The following table gives calculated values of density, minimum optical phonon frequency, longitudinal speed of sound and transverse speed of sound for 10 crystals that contain cadmium. All values were obtained with PET-MAD-S 1.6 in UPET 0.3.1.

| crystal | density (g/cm³) | min. optical phonon at Γ (cm⁻¹) | longitudinal speed of sound (km/s) | transverse speed of sound (km/s) |
|---|---|---|---|---|
| VCdAsO6 (P-1) | 5.151 | 78.2 | 4.7 | 3.0 |
| Zn3CdTe3S (Pmm2) | 5.467 | 41.0 | 3.8 | 2.0 |
| Zn2Cd3Se2S3 (Cm) | 4.976 | 38.6 | 4.2 | 2.1 |
| Zn2Cd2SeS3 (P3m1) | 4.750 | 35.4 | 4.4 | 2.2 |
| Cd5Se4S (Immm) | 6.756 | 32.1 | 4.0 | 2.2 |
| CdSb2 (Pna2_1) | 5.514 | 28.6 | 3.3 | 1.7 |
| Cd6Te5Se (Cm) | 5.645 | 27.8 | 3.2 | 1.5 |
| Zn2Cd2Te3Se (R3m) | 5.623 | 25.7 | 3.5 | 1.8 |
| CdHg3Te3S (Pmm2) | 7.130 | 21.1 | 2.9 | 1.3 |
| Cs2CdHgCl6 (Fm-3m) | 4.433 | 18.3 | 3.3 | 1.6 |

At the extremes of the table are VCdAsO6, whose transverse speed of sound of 3.0 km/s is the highest transverse speed of sound listed, and CdHg3Te3S, whose transverse speed of sound of 1.3 km/s is the lowest transverse speed of sound. In general, the transverse speed of sound increases with the longitudinal speed of sound, although the correspondence is not strict. Zn2Cd3Se2S3 departs from this trend. Its longitudinal speed of sound is higher than that of Cd5Se4S (4.2 km/s against 4.0 km/s), yet its transverse speed of sound is lower (2.1 km/s against 2.2 km/s).